# Table of densities of states near the Fermi level for crystals that contain oxygen

We ran rev-vdW-DF2 calculations in VASP 6.6.1 on 9 crystals that contain oxygen, and the table shows the resulting densities of states near the Fermi level. Before these calculations, all structures were relaxed with PBE. The mean atomic mass is not a result of the calculations but follows directly from the chemical formula.

| crystal | structure | DOS within 0.2 eV of the Fermi level (states/eV per atom) | mean atomic mass (u) |
|---|---|---|---|
| HfNb2O6 | C222 | 0.626 | 51.14 |
| VO2 | rutile | 0.533 | 27.65 |
| VO2 | P4_2/mnm | 0.530 | 27.65 |
| BaReO3 | P6_3/mmc | 0.489 | 74.31 |
| MgCuPb2O4 | P4/mmm | 0.129 | 70.78 |
| Y2BiO2 | I4/mmm | 0.127 | 83.76 |
| CdCuPb2O4 | P4/mmm | 0.105 | 81.79 |
| ZnCuPb2O4 | P4/mmm | 0.104 | 75.92 |
| Bi4SbBrO4 | C2/m | 0.079 | 110.16 |

On the whole, the mean atomic mass runs against the density of states near the Fermi level: where the density of states near the Fermi level is higher, the mean atomic mass tends to be lower. Y2BiO2 and ZnCuPb2O4 break the pattern: Y2BiO2 has the higher density of states near the Fermi level of the two (0.127 states/eV per atom versus 0.104 states/eV per atom), and still its mean atomic mass (83.76 u) is higher than that of ZnCuPb2O4 (75.92 u). The density of states near the Fermi level ranges from 0.079 states/eV per atom for Bi4SbBrO4 up to 0.626 states/eV per atom for HfNb2O6.